# Minimum direct gap and effective electron mass, calculated for crystals that contain scandium

Using r2SCAN in VASP, the minimum direct gap and effective electron mass were calculated for 8 crystals that contain scandium, and the results are tabulated below. The mean atomic mass is not a calculated result but follows from the formula.

| crystal | minimum direct gap (eV) | mean atomic mass (u) | electron mass (mₑ) |
|---|---|---|---|
| ScAl2CNO (R-3m) | 0.95 | 23 | 0.9 |
| YScBN3 (Pm) | 1.40 | 31 | 0.7 |
| ScAlCu2O4 (C2/m) | 2.34 | 33 | 0.7 |
| SrSc2B2O7 (R32) | 4.97 | 26 | 0.6 |
| ScAl2InN4 (I-4m2) | 2.58 | 34 | 0.5 |
| Sc2CdO4 (spinel) | 3.38 | 38 | 0.4 |
| KScSn2O6 (Amm2) | 2.92 | 42 | 0.3 |
| ScInN2 (P4/mmm) | 1.31 | 47 | 0.1 |

Where the mean atomic mass is higher, the effective electron mass is mostly smaller. ScAlCu2O4 and SrSc2B2O7 run against this: ScAlCu2O4 has the higher mean atomic mass (33 u against 26 u), yet its effective electron mass is larger, 0.7 mₑ against 0.6 mₑ.